The table lists surface energy and mean nearest-neighbour distance for 6 films that contain thallium, calculated at the SevenNet-l3i5 level with SevenNet.

```
crystal,crystal structure,film,surface energy (J/m²),mean nearest-neighbour distance (Å)
InTlP2(11-20),R3m,4.3 Å,0.36,2.5414
GaTlAsP(11-20),R3m,6.2 Å,0.43,2.4497
VTl2CS(11-20),P-6m2,3.5 Å,0.65,2.3165
TlBiSeS(100),C2/m,22.6 Å,0.12,2.9473
TlS(100),I4/mcm,7.7 Å,0.11,2.7443
Al2Tl2CoAu(11-20),R-3m,8.4 Å,0.74,2.5311
```

The mean nearest-neighbour distance of TlBiSeS(100), 2.9473 Å, is the largest mean nearest-neighbour distance listed, while that of VTl2CS(11-20), 2.3165 Å, is the smallest mean nearest-neighbour distance. A higher surface energy generally goes with a smaller mean nearest-neighbour distance across these crystals. TlBiSeS(100) and TlS(100) go against this tendency: TlBiSeS(100) has the higher surface energy (0.12 J/m² against 0.11 J/m²), yet its mean nearest-neighbour distance is larger (2.9473 Å against 2.7443 Å).